## Results for crystals of space group P-3m1: bulk modulus, minimum optical phonon frequency, shear modulus and elastic constant C11

The following table summarises the bulk modulus, minimum optical phonon frequency, shear modulus and elastic constant C11 obtained so far for 7 crystals of space group P-3m1. Every value comes from a calculation with SevenNet-l3i5, run in SevenNet.

| crystal | bulk modulus (GPa) | min. optical phonon at Γ (cm⁻¹) | shear modulus (GPa) | C11 (GPa) |
|---|---|---|---|---|
| AlGaCu2O4 | 164.0 | 61 | 64 | 239.1 |
| Zr2MoN3 | 278.9 | −194 | 69 | 384.7 |
| CrMoN2 | 277.4 | 82 | 117 | 385.3 |
| Ti2NbN3 | 282.9 | 129 | 116 | 423.4 |
| Ta2Co9W | 270.0 | 72 | 104 | 424.8 |
| TaCrN2 | 246.6 | 109 | 134 | 427.9 |
| HfMoN2 | 349.6 | 86 | 98 | 441.2 |

There is a general tendency for the shear modulus to be higher where the minimum optical phonon frequency is higher, even if not every crystal follows it. This tendency does not hold everywhere. AlGaCu2O4 has a higher minimum optical phonon frequency than Zr2MoN3 (61 cm⁻¹ against −194 cm⁻¹), yet its shear modulus of 64 GPa is lower than the 69 GPa of Zr2MoN3. The highest minimum optical phonon frequency in the table belongs to Ti2NbN3 (129 cm⁻¹), and the lowest to Zr2MoN3 (−194 cm⁻¹).

For the phonon frequencies collected here, a negative number marks an imaginary frequency. When one appears, the structure in this form is not a stable one.